### Band gap, electron affinity and ionisation energy of films with (10-10) faces

The table below lists the band gap, electron affinity and ionisation energy of 10 films with (10-10) faces, calculated with LDA in CP2K. All calculations used structures previously relaxed at the PBE level.

| crystal | crystal structure | film | band gap (eV) | electron affinity (eV) | ionisation energy (eV) |
|---|---|---|---|---|---|
| SiC(10-10) | P6_3mc | 10.7 Å, H-capped | 2.6 | 2.33 | 4.9 |
| ZnO(10-10) | wurtzite | 5.7 Å | 1.3 | 4.96 | 6.3 |
| ScInO3(10-10) | P6_3/mmc | 6.0 Å | 1.3 | 5.11 | 6.4 |
| Mg2Zn3SnSe3S3(10-10) | P31m | 18.1 Å | 1.2 | 3.73 | 4.9 |
| Sc2AlN3(10-10) | P-3m1 | 8.1 Å | 0.7 | 3.53 | 4.3 |
| Si(10-10) | P6_3/mmc | 13.3 Å, H-capped | 0.7 | 3.77 | 4.5 |
| BP(10-10) | wurtzite | 11.1 Å | 0.6 | 4.70 | 5.3 |
| Zn3Si2GeN6(10-10) | P31m | 14.0 Å | 0.5 | 4.86 | 5.4 |
| PbS(10-10) | P6_3mc | 14.2 Å | 0.5 | 4.63 | 5.1 |
| Al3In3Sb2AsP3(10-10) | P31m | 18.9 Å | 0.4 | 4.25 | 4.6 |

A larger electron affinity mostly went together with a higher ionisation energy. The trend did not hold for Si(10-10) compared with SiC(10-10). Although Si(10-10) had the larger electron affinity (3.77 eV versus 2.33 eV), its ionisation energy (4.5 eV) was lower than that of SiC(10-10) (4.9 eV). The ionisation energy ranged from 4.3 eV for Sc2AlN3(10-10) to 6.4 eV for ScInO3(10-10).